### Results for crystals that contain aluminium: band gaps

The table covers 10 crystals that contain aluminium. Their band gaps were obtained from calculations with LDA in PySCF 2.15.1. The crystal structures had been relaxed beforehand with PBEsol. Mean atomic masses are taken from the chemical formula, not calculated.

<table>
<tr><th>crystal</th><th>structure</th><th>mean atomic mass (u)</th><th>band gap (eV)</th></tr>
<tr><td>AlCu</td><td>NiAs type</td><td>45.26</td><td>0.000</td></tr>
<tr><td>Al3InSb4</td><td>Pm-3m</td><td>85.35</td><td>0.000</td></tr>
<tr><td>Al2CoNi</td><td>P4/mmm</td><td>42.90</td><td>0.000</td></tr>
<tr><td>TiAlN2</td><td>P-4m2</td><td>25.72</td><td>0.000</td></tr>
<tr><td>AlGaSbP</td><td>R3m</td><td>62.36</td><td>0.309</td></tr>
<tr><td>Al2B2AsP3</td><td>Amm2</td><td>30.43</td><td>0.438</td></tr>
<tr><td>Al2InAs3</td><td>P3m1</td><td>65.59</td><td>0.686</td></tr>
<tr><td>Ba2AlSbO6</td><td>Fm-3m</td><td>51.94</td><td>1.231</td></tr>
<tr><td>Al2AsP</td><td>R3m</td><td>39.96</td><td>1.368</td></tr>
<tr><td>Al3InN4</td><td>Pm-3m</td><td>31.47</td><td>1.755</td></tr>
</table>

The mean atomic mass does not follow the band gap in any clear way.